I run revTPSS calculations in VASP for 12 crystals of space group P3m1 that contain carbon, and the table shows the resulting formation energy and lattice parameter a.

```
crystal    formation energy (eV/atom)   a (Å)
Si2PbC3                         0.471  3.2819
Si3PbC4                         0.288  3.2262
Si5C                            0.240  3.5742
Si2SnC3                         0.142  3.2338
TaWSi2C4                        0.103  3.1493
TaNbSi2C4                      -0.001  3.2146
SiC                            -0.367  3.0780
TaVC                           -0.578  3.0028
ZrTaC                          -0.644  3.1811
HfTaC                          -0.694  3.1577
HfTiAsC                        -0.848  3.2512
HfTiPC                         -0.936  3.2902
```

The lattice parameter a is largest for Si5C, at 3.5742 Å, and smallest for TaVC, at 3.0028 Å. In this table, the formation energy does not follow the lattice parameter a in any clear way.